# Calculated band gap, formation energy and mean nearest-neighbour distance of crystals of space group Immm that contain oxygen

This table collects the calculated band gap, formation energy and mean nearest-neighbour distance of 16 crystals of space group Immm that contain oxygen. All values come from LDA calculations carried out in VASP 6.6.1.

```json
[
  {"crystal": "CoNi2O3", "band gap (eV)": 0.000, "formation energy (eV/atom)": -0.768, "mean nearest-neighbour distance (Å)": 2.01},
  {"crystal": "SiSnPb2O8", "band gap (eV)": 0.000, "formation energy (eV/atom)": -1.803, "mean nearest-neighbour distance (Å)": 1.91},
  {"crystal": "Lu2TaN3O", "band gap (eV)": 0.000, "formation energy (eV/atom)": -1.937, "mean nearest-neighbour distance (Å)": 2.02},
  {"crystal": "Mg4HgO5", "band gap (eV)": 0.903, "formation energy (eV/atom)": -2.494, "mean nearest-neighbour distance (Å)": 2.07},
  {"crystal": "SiGeSn2O8", "band gap (eV)": 1.697, "formation energy (eV/atom)": -2.252, "mean nearest-neighbour distance (Å)": 1.85},
  {"crystal": "Zr2TiO6", "band gap (eV)": 1.756, "formation energy (eV/atom)": -3.626, "mean nearest-neighbour distance (Å)": 2.10},
  {"crystal": "Zr2GeSnO8", "band gap (eV)": 1.837, "formation energy (eV/atom)": -2.888, "mean nearest-neighbour distance (Å)": 1.96},
  {"crystal": "SiGe2SnO8", "band gap (eV)": 2.066, "formation energy (eV/atom)": -2.275, "mean nearest-neighbour distance (Å)": 1.85},
  {"crystal": "Hf2GeSnO8", "band gap (eV)": 2.068, "formation energy (eV/atom)": -2.969, "mean nearest-neighbour distance (Å)": 1.96},
  {"crystal": "Hf2SiSnO8", "band gap (eV)": 2.096, "formation energy (eV/atom)": -3.194, "mean nearest-neighbour distance (Å)": 1.89},
  {"crystal": "Mg4CdO5", "band gap (eV)": 2.447, "formation energy (eV/atom)": -2.701, "mean nearest-neighbour distance (Å)": 2.08},
  {"crystal": "Zr2HfTiO8", "band gap (eV)": 2.560, "formation energy (eV/atom)": -3.724, "mean nearest-neighbour distance (Å)": 2.00},
  {"crystal": "Hf3SiO8", "band gap (eV)": 2.661, "formation energy (eV/atom)": -3.644, "mean nearest-neighbour distance (Å)": 1.90},
  {"crystal": "Zr2HfO6", "band gap (eV)": 3.388, "formation energy (eV/atom)": -3.897, "mean nearest-neighbour distance (Å)": 2.16},
  {"crystal": "HfSi3O8", "band gap (eV)": 3.452, "formation energy (eV/atom)": -3.197, "mean nearest-neighbour distance (Å)": 1.80},
  {"crystal": "Mg4ZnO5", "band gap (eV)": 3.486, "formation energy (eV/atom)": -2.835, "mean nearest-neighbour distance (Å)": 2.08}
]
```

The series Mg4ZnO5 3.486 eV, Mg4CdO5 2.447 eV, Mg4HgO5 0.903 eV, in which one element moves down its group, shows a band gap that falls at every step. Where the band gap is larger, the formation energy is generally lower. Compare Mg4CdO5 with Zr2TiO6: the band gap is 2.447 eV for Mg4CdO5 and 1.756 eV for Zr2TiO6, so larger for Mg4CdO5, whereas the formation energy of Mg4CdO5, -2.701 eV/atom, is higher than that of Zr2TiO6, -3.626 eV/atom. The mean band gap is 2.704 eV for the 6 crystals that contain hafnium and 1.419 eV for the remainder.

With LDA, calculated band gaps tend to fall below the measured values.